Below are 11 tantalum vacancies, each with its outward shift of the neighbours and maximum shift of a host atom as calculated with r2SCAN in the unnamed plane-wave code.

<table>
<tr><th>crystal</th><th>crystal structure</th><th>defect</th><th>mean outward shift of neighbours (Å)</th><th>max. shift of a host atom (Å)</th></tr>
<tr><td>ZrTa3C4</td><td>P2_1/m</td><td>Ta vacancy (site 2 of 3), cell of 31 atoms</td><td>0.1</td><td>0.12</td></tr>
<tr><td>TaWO4</td><td>P-42_1m</td><td>Ta vacancy, cell of 23 atoms</td><td>0.1</td><td>0.40</td></tr>
<tr><td>TaSn2</td><td>I4/mcm</td><td>Ta vacancy, cell of 23 atoms</td><td>0.0</td><td>0.08</td></tr>
<tr><td>SrTaO3</td><td>cubic perovskite</td><td>Ta vacancy, cell of 39 atoms</td><td>0.1</td><td>0.28</td></tr>
<tr><td>LaYTa2O8</td><td>C2</td><td>Ta vacancy (site 1 of 2), cell of 23 atoms</td><td>−0.5</td><td>1.84</td></tr>
<tr><td>TaSi2C3</td><td>P3m1</td><td>Ta vacancy (site 1 of 2), cell of 47 atoms</td><td>0.1</td><td>0.22</td></tr>
<tr><td>Ta5NbN6</td><td>Cm</td><td>Ta vacancy (site 3 of 4), cell of 23 atoms</td><td>0.1</td><td>0.18</td></tr>
<tr><td>HfTa2Si6</td><td>C222</td><td>Ta vacancy, cell of 35 atoms</td><td>−0.1</td><td>0.14</td></tr>
<tr><td>Ti3TaSi4</td><td>Pmmm</td><td>Ta vacancy, cell of 31 atoms</td><td>−0.1</td><td>0.10</td></tr>
<tr><td>Ta8Pt</td><td>I4/mmm</td><td>Ta vacancy (14-fold site), cell of 26 atoms</td><td>0.0</td><td>0.17</td></tr>
<tr><td>KTaO3</td><td>cubic perovskite</td><td>Ta vacancy, cell of 39 atoms</td><td>0.1</td><td>0.12</td></tr>
</table>

The maximum shift of a host atom ranges from 0.08 Å for the Ta vacancy in TaSn2 up to 1.84 Å for the Ta vacancy in LaYTa2O8. No clear link between the outward shift of the neighbours and the maximum shift of a host atom shows up in these rows.